We calculated the maximum gap near the Fermi level and defect formation energy of 11 barium vacancies using r2SCAN as implemented in VASP 6.6.1, and the results are collected in the following table.

```
crystal     crystal structure                                      defect  max. gap near the Fermi level (eV)  defect formation energy (eV)
BaAgAs               P6_3/mmc                Ba vacancy, cell of 23 atoms                                0.40                         4.419
BaZrS3                   Pnma                Ba vacancy, cell of 39 atoms                                1.24                         7.750
Ba2ZnGe2O7            P-42_1m                Ba vacancy, cell of 23 atoms                                3.66                        10.762
Ba3ZrTi2O9               Amm2  Ba vacancy (site 1 of 2), cell of 29 atoms                                2.86                         9.748
Ba3P4                    Fdd2  Ba vacancy (site 2 of 2), cell of 27 atoms                                0.55                         1.691
BaCl2                    Pnma                Ba vacancy, cell of 23 atoms                                2.85                         1.132
BaBr2                    Pnma                Ba vacancy, cell of 23 atoms                                2.74                         0.690
Ba2NbGaO6              P4/mmm                Ba vacancy, cell of 29 atoms                                1.04                         9.366
Ba3CaCl4F4               I4mm  Ba vacancy (site 1 of 2), cell of 23 atoms                                3.11                        10.206
Ba2SrTi3O9                 Pm  Ba vacancy (site 1 of 2), cell of 29 atoms                                2.30                         9.663
BaLiF3       cubic perovskite                Ba vacancy, cell of 39 atoms                                7.84                        14.233
```

A larger maximum gap near the Fermi level is mostly found in crystals whose defect formation energy is also higher. For the Ba vacancy in Ba2NbGaO6 and the Ba vacancy in BaCl2 the tendency does not hold. With 9.366 eV, the defect formation energy of the Ba vacancy in Ba2NbGaO6 is higher than the 1.132 eV of the Ba vacancy in BaCl2, yet its maximum gap near the Fermi level, 1.04 eV, is smaller than 2.85 eV. A further exception concerns the Ba vacancy in BaAgAs and the Ba vacancy in BaBr2: although the Ba vacancy in BaAgAs has the higher defect formation energy (4.419 eV against 0.690 eV), its maximum gap near the Fermi level of 0.40 eV is smaller than the 2.74 eV found for the Ba vacancy in BaBr2. Among the crystals in the table, the Ba vacancy in BaLiF3 has the largest maximum gap near the Fermi level (7.84 eV), whereas the Ba vacancy in BaAgAs has the smallest (0.40 eV). All defects are neutral, and their energies refer to atoms exchanged with the pure elements.